## Width of the top valence band and density across crystals that contain sodium

We ran r2SCAN calculations in the unnamed plane-wave code on 8 crystals that contain sodium, and the table shows the resulting width of the top valence band and density. The mean atomic mass is not a result of the calculations but follows directly from the chemical formula.

| crystal | structure | top valence band width (eV) | density (g/cm³) | mean atomic mass (u) |
|---|---|---|---|---|
| NaHF2 | R-3m | 0.3 | 2.2 | 15 |
| NaCl | zinc blende | 0.3 | 1.6 | 29 |
| NaBr | rock salt | 0.8 | 3.2 | 51 |
| NaF | rock salt | 0.6 | 2.9 | 21 |
| NaMgF3 | cubic perovskite | 0.6 | 2.9 | 21 |
| Na2PdH4 | I4/mmm | 0.7 | 2.9 | 22 |
| NaI | rock salt | 0.9 | 3.7 | 75 |
| NaNbO3 | cubic perovskite | 1.1 | 4.4 | 33 |

The 3 crystals that contain fluorine have a mean width of the top valence band of 0.5 eV, while the others average 0.8 eV. On the whole, the density follows the width of the top valence band: where the width of the top valence band is larger, the density tends to be higher too.